The density and volume per atom in the following table are calculated values. They were obtained with SevenNet-l3i5 in SevenNet for 10 crystals of space group Pmm2 that contain nitrogen. Unlike the other columns, the mean atomic mass comes straight from the formula and not from the calculations.

| crystal | density (g/cm³) | volume per atom (Å³) | mean atomic mass (u) |
|---|---|---|---|
| VWCN | 11.16 | 9.70 | 65.20 |
| RuWCN | 12.61 | 10.24 | 77.73 |
| TiNbN2 | 6.64 | 10.55 | 42.20 |
| TaWCN | 15.17 | 10.70 | 97.70 |
| NbWCN | 11.55 | 10.88 | 75.69 |
| Sc2AlInN4 | 5.30 | 11.28 | 35.97 |
| Sc3AlIn2N6 | 5.66 | 11.64 | 39.63 |
| Ga4AsN3 | 5.88 | 13.98 | 49.48 |
| AlIn5As4N2 | 5.74 | 22.39 | 77.40 |
| In6As4PN | 5.45 | 26.26 | 86.13 |

The density ranges from 5.30 g/cm³ for Sc2AlInN4 to 15.17 g/cm³ for TaWCN. On the whole, the volume per atom falls as the density rises: where the density is higher, the volume per atom is mostly smaller. One exception is TaWCN, whose density of 15.17 g/cm³ is higher than the 11.16 g/cm³ of VWCN, whilst its volume per atom, 10.70 Å³, is larger than 9.70 Å³. Density is the mean atomic mass divided by the volume per atom. For TaWCN the mean atomic mass is 97.70 u, compared with 65.20 u for VWCN, and this heavier mass outweighs the larger volume per atom. That is why TaWCN is the denser of the two. Look at the series VWCN 11.16 g/cm³, NbWCN 11.55 g/cm³, TaWCN 15.17 g/cm³. One element goes down its group from left to right, and the density increases every time. Compare Sc3AlIn2N6 and AlIn5As4N2. Their density is almost equal, at 5.66 g/cm³ and 5.74 g/cm³, while the volume per atom is 11.64 Å³ for Sc3AlIn2N6 and 22.39 Å³ for AlIn5As4N2.